# Properties of crystals of the CsCl type that contain magnesium: density, Fermi velocity, lattice parameter a and maximum zone-centre phonon frequency without LO shift

For 7 crystals of the CsCl type that contain magnesium, the density, Fermi velocity, lattice parameter a and maximum zone-centre phonon frequency without LO shift were computed with r2SCAN using VASP, and the results are given in the table.

```
crystal,density (g/cm³),mean Fermi velocity (×10⁵ m/s),a (Å),"max. phonon at Γ, no LO shift (cm⁻¹)"
MgCu,4.825,12.047,3.12,242
MgTi,3.201,2.307,3.35,292
MgCd,5.452,12.882,3.47,187
MgTl,7.924,14.518,3.63,150
GdMg,5.370,4.479,3.83,208
LaMg,4.304,3.471,3.98,200
SrMg,2.516,5.217,4.20,171
```

Values of the Fermi velocity extend from 14.518 ×10⁵ m/s in the case of MgTl to 2.307 ×10⁵ m/s in the case of MgTi. A higher Fermi velocity tends to go with a higher density, although the relation is not strict. Compared with LaMg, SrMg has a higher Fermi velocity (5.217 ×10⁵ m/s versus 3.471 ×10⁵ m/s) but a lower density (2.516 g/cm³ versus 4.304 g/cm³), contrary to the general pattern.